### Films with (10-10) faces that contain arsenic compared by mean nearest-neighbour distance, ionisation energy and band gap

What follows is a table of 11 films with (10-10) faces that contain arsenic, each given with its mean nearest-neighbour distance, ionisation energy and band gap. None of these figures was measured: they come from calculations with PBE, carried out in the unnamed plane-wave code.

```
crystal,crystal structure,film,mean nearest-neighbour distance (Å),ionisation energy (eV),band gap (eV)
Ga6Sb3AsP2(10-10),P31m,6.2 Å,2.45,5.0,0.49
In6Sb3AsP2(10-10),P31m,6.7 Å,2.65,5.0,0.77
Al3In3Sb2AsP3(10-10),P31m,18.9 Å,2.52,4.4,0.42
CaLiAs(10-10),P-62m,6.2 Å,2.74,3.1,0.56
Ga5InAs3P3(10-10),P31m,6.0 Å,2.40,5.5,0.99
In6SbAs2P3(10-10),P31m,6.5 Å,2.60,5.2,0.93
Al5GaAs6(10-10),P31m,6.1 Å,2.45,5.4,0.92
GaAs(10-10),wurtzite,14.0 Å,2.46,4.9,0.70
Al6As5P(10-10),P31m,12.0 Å,2.43,5.4,1.60
AlAs(10-10),wurtzite,17.4 Å,2.45,5.3,1.55
AlGa2In3As3P3(10-10),P31m,18.5 Å,2.47,4.8,0.69
```

Of all the entries, CaLiAs(10-10) shows the largest mean nearest-neighbour distance and Ga5InAs3P3(10-10) the smallest: 2.74 Å against 2.40 Å. As a rule, though not without exceptions, the ionisation energy falls as the mean nearest-neighbour distance rises.

The tendency does not hold everywhere. For In6SbAs2P3(10-10), the mean nearest-neighbour distance is 2.60 Å, above the 2.46 Å of GaAs(10-10), but the ionisation energy of In6SbAs2P3(10-10), 5.2 eV, is higher than that of GaAs(10-10), 4.9 eV. Also at odds with the trend are In6Sb3AsP2(10-10) and AlGa2In3As3P3(10-10). The mean nearest-neighbour distance of In6Sb3AsP2(10-10), 2.65 Å, is larger than that of AlGa2In3As3P3(10-10), 2.47 Å, whereas the ionisation energy of In6Sb3AsP2(10-10), 5.0 eV, is higher than the 4.8 eV found for AlGa2In3As3P3(10-10).